**Results for point defects in crystals that contain silicon: maximum shift of a host atom and outward shift of the neighbours**

Below are the maximum shift of a host atom and outward shift of the neighbours for 8 point defects in crystals that contain silicon. I obtained every value from Tersoff calculations run in LAMMPS 22 Jul 2025.

```
crystal  crystal structure                                                                               defect  max. shift of a host atom (Å)  mean outward shift of neighbours (Å)
Si5Ge2                  Cm                                          Si vacancy (site 1 of 10), cell of 27 atoms                            1.9                                 -0.54
SiGe4                 Imm2                                           Ge vacancy (site 3 of 5), cell of 29 atoms                            1.2                                 -0.50
Si15Ge                  Cm                                         Si vacancy (site 12 of 15), cell of 47 atoms                            0.7                                 -0.24
Si3Ge7                 R3m                                    Si-on-Ge antisite (site 5 of 7), cell of 30 atoms                            0.0                                 -0.03
SiGe              wurtzite                                                  Ge-on-Si antisite, cell of 36 atoms                            0.0                                  0.03
Si7Ge                   Pm                                    Ge-on-Si antisite (site 1 of 7), cell of 32 atoms                            0.0                                  0.03
Si9Ge                I-4m2                                    Ge-on-Si antisite (site 4 of 5), cell of 50 atoms                            0.0                                  0.04
SiGe7                  R3m  Ge vacancy (site 1 of 3), +1.6% biaxial strain in the (111) plane, cell of 31 atoms                            0.2                                  0.17
```

Broadly, a crystal with a larger outward shift of the neighbours has a smaller maximum shift of a host atom in these results. The trend does not hold for the Ge vacancy in SiGe7 and the Si-on-Ge antisite in Si3Ge7. Although the outward shift of the neighbours of the Ge vacancy in SiGe7 is larger (0.17 Å compared with -0.03 Å), its maximum shift of a host atom of 0.2 Å is larger than the 0.0 Å of the Si-on-Ge antisite in Si3Ge7.